**Screening cobalt-doped crystals by distance to the site's neighbours and density of states near the Fermi level**

The distance to the site's neighbours and density of states near the Fermi level shown below for 10 cobalt-doped crystals were calculated with PBEsol, with every run done in the unnamed code.

```
crystal,crystal structure,defect,mean distance to neighbours (Å),DOS within 0.4 eV of the Fermi level (states/eV per atom)
Ti2AlN,P6_3/mmc,"Co-doped, cell of 32 atoms",2.8559,0.487
Ti2Cu,I4/mmm,"Co-doped, cell of 27 atoms",2.7363,0.738
TiPt3,Cu3Au type,"Co-doped, cell of 32 atoms",2.6988,0.627
MnAl12,Im-3,"Co-doped, cell of 52 atoms",2.6611,0.311
Sb,R-3m,"Co-doped, cell of 32 atoms",2.6039,0.420
VRh,P4/mmm,"Co-doped, cell of 32 atoms",2.5963,1.082
FeGe2,I4/mcm,"Co-doped, cell of 24 atoms",2.4906,0.547
MnPt5P,P4/mmm,"Co-doped, cell of 28 atoms",2.2693,0.546
RuB2,Pmmn,"Co-doped, cell of 48 atoms",2.1140,0.268
V2O3,R-3c,"Co-doped, cell of 40 atoms",2.0217,0.590
```

At the two ends of the density of states near the Fermi level range stand Co-doped VRh, at the top with 1.082 states/eV per atom, and Co-doped RuB2, at the bottom with 0.268 states/eV per atom. Set against the distance to the site's neighbours, the density of states near the Fermi level of these crystals shows no evident trend. Co-doped Sb and Co-doped VRh have nearly the same distance to the site's neighbours (2.6039 Å and 2.5963 Å), but their density of states near the Fermi level differs clearly: 0.420 states/eV per atom against 1.082 states/eV per atom.